The table below lists the maximum gap near the Fermi level, distance to the site's neighbours and substitution energy of 11 bismuth-doped crystals, as they were calculated with r2SCAN+D3(BJ) in the unnamed code.

```
crystal    crystal structure                      defect  max. gap near the Fermi level (eV)  mean distance to neighbours (Å)  substitution energy (eV)
LiNbO3                   R3c  Bi-doped, cell of 40 atoms                               2.537                             2.09                     7.347
GeO2                  P3_121  Bi-doped, cell of 27 atoms                               2.217                             2.10                     3.679
Mg2InSbN4             Pmn2_1  Bi-doped, cell of 32 atoms                               1.302                             2.11                     2.025
Te6Br2O11               Cmcm  Bi-doped, cell of 38 atoms                               3.322                             2.19                     0.298
SiB3                    Imma  Bi-doped, cell of 64 atoms                               1.364                             2.20                     2.855
As2S3                 P2_1/c  Bi-doped, cell of 40 atoms                               1.992                             2.58                    −0.309
GaS                     R-3m  Bi-doped, cell of 52 atoms                               1.657                             2.63                     3.119
BaAu2SnS4             C222_1  Bi-doped, cell of 32 atoms                               1.042                             2.66                     1.402
Mo2Te3Se                P3m1  Bi-doped, cell of 24 atoms                               0.374                             2.81                     1.942
CdSbS2Br                C2/m  Bi-doped, cell of 30 atoms                               1.628                             2.83                     1.809
Sb2S3                   C2/m  Bi-doped, cell of 30 atoms                               0.867                             2.99                     1.595
```

Crystals with a larger maximum gap near the Fermi level tended to have a smaller distance to the site's neighbours. One exception was Bi-doped As2S3: its maximum gap near the Fermi level was larger than that of Bi-doped Mg2InSbN4 (1.992 eV against 1.302 eV), yet its distance to the site's neighbours, 2.58 Å, was larger than the 2.11 Å of Bi-doped Mg2InSbN4. The distance to the site's neighbours ranged from 2.09 Å for Bi-doped LiNbO3 to 2.99 Å for Bi-doped Sb2S3.